## Crystals that contain oxygen: band gap, effective electron mass and effective hole mass

Here are 6 crystals that contain oxygen, each with its band gap, effective electron mass and effective hole mass. The numbers come from calculations with LDA, run in GPAW with local orbitals. These calculations start from structures relaxed with PBEsol.

<table>
<tr><th>crystal</th><th>band gap (eV)</th><th>electron mass (mₑ)</th><th>hole mass (mₑ)</th></tr>
<tr><td>SiGe2SnO8 (P-1)</td><td>1.523</td><td>0.252</td><td>1.349</td></tr>
<tr><td>HfGeO4 (Cmmm)</td><td>1.310</td><td>0.355</td><td>1.644</td></tr>
<tr><td>ZrGeO4 (Cmmm)</td><td>1.070</td><td>0.372</td><td>1.516</td></tr>
<tr><td>Si3SnO8 (C2/m)</td><td>3.086</td><td>0.376</td><td>1.326</td></tr>
<tr><td>TiGeO4 (Cmmm)</td><td>1.029</td><td>0.542</td><td>1.690</td></tr>
<tr><td>GeO2 (R32)</td><td>3.396</td><td>0.620</td><td>1.830</td></tr>
</table>

At the top of the band gap scale sits GeO2, with 3.396 eV. At the bottom sits TiGeO4, with 1.029 eV. In this table, the band gap and the effective electron mass show no clear relation. With LDA, calculated band gaps are usually smaller than those found in measurements.